The table below listed the density and effective electron mass of 7 crystals that contain fluorine, all calculated with WC in Quantum ESPRESSO.

| crystal | structure | density (g/cm³) | electron mass (mₑ) |
|---|---|---|---|
| KSbF6 | Fm-3m | 2.409 | 1.2 |
| LiSbF6 | Fm-3m | 3.252 | 1.1 |
| NaSbF6 | Fm-3m | 2.836 | 1.0 |
| VF2 | rutile | 4.056 | 0.6 |
| KF | rock salt | 2.571 | 0.5 |
| SrF2 | fluorite | 4.361 | 0.5 |
| CdF2 | fluorite | 6.361 | 0.4 |

The table showed a tendency for the density to be lower in crystals whose effective electron mass was larger. One exception was LiSbF6. Its effective electron mass of 1.1 mₑ was larger than the 0.5 mₑ of KF, but its density of 3.252 g/cm³ was higher than the 2.571 g/cm³ of KF. The 3 crystals that contain antimony had a mean density of 2.832 g/cm³, against 4.337 g/cm³ for the rest.